## Refractive index, minimum optical phonon frequency, maximum zone-centre phonon frequency without LO shift and band gap of crystals of space group Fm-3m that contain chlorine

This table holds calculated values of the refractive index, minimum optical phonon frequency, maximum zone-centre phonon frequency without LO shift and band gap for 16 crystals of space group Fm-3m that contain chlorine. All calculations used PBEsol and were run in Quantum ESPRESSO 7.5.

| crystal | long-wavelength refractive index | min. optical phonon at Γ (cm⁻¹) | max. phonon at Γ, no LO shift (cm⁻¹) | band gap (eV) |
|---|---|---|---|---|
| Cs2NaLaCl6 | 1.671 | -39 | 283.4 | 5.1 |
| Cs2NaAlCl6 | 1.716 | 51 | 337.3 | 4.1 |
| Cs2NaInCl6 | 1.725 | 21 | 285.4 | 3.1 |
| Cs2SnCl6 | 1.730 | 46 | 293.8 | 2.6 |
| Cs2GeCl6 | 1.732 | 50 | 296.0 | 2.2 |
| Cs2NaScCl6 | 1.739 | 34 | 296.2 | 4.0 |
| Cs2LiYCl6 | 1.753 | 42 | 281.9 | 4.8 |
| Rb2LaAgCl6 | 1.771 | -56 | 295.0 | 3.3 |
| Cs2NaSbCl6 | 1.801 | -27 | 275.1 | 3.0 |
| Cs2LaAgCl6 | 1.808 | -34 | 288.9 | 3.6 |
| Rb2PtCl6 | 1.831 | 45 | 339.4 | 1.8 |
| Cs2TeCl6 | 1.846 | 44 | 278.8 | 2.6 |
| Cs2PdCl6 | 1.881 | 50 | 337.9 | 1.4 |
| Na2TiCl6 | 1.954 | -77 | 339.5 | 1.9 |
| Tl2SnCl6 | 2.015 | -30 | 308.5 | 2.3 |
| Cs2AgAsCl6 | 2.309 | 48 | 267.0 | 1.0 |

At the top of the range in band gap sits Cs2NaLaCl6 with 5.1 eV, and at the bottom Cs2AgAsCl6 with 1.0 eV. In most cases, the crystal with the larger band gap has the lower refractive index. An example that does not fit is Cs2LaAgCl6, whose band gap (3.6 eV) is larger than that of Cs2GeCl6 (2.2 eV), although its refractive index (1.808) is higher than that of Cs2GeCl6 (1.732). Averaged over the 3 crystals that contain lanthanum, the band gap is 4.0 eV. For the rest it is 2.7 eV.

A negative phonon frequency in this table should be read as an imaginary frequency. Its presence means the structure, as it stands, is not a stable one.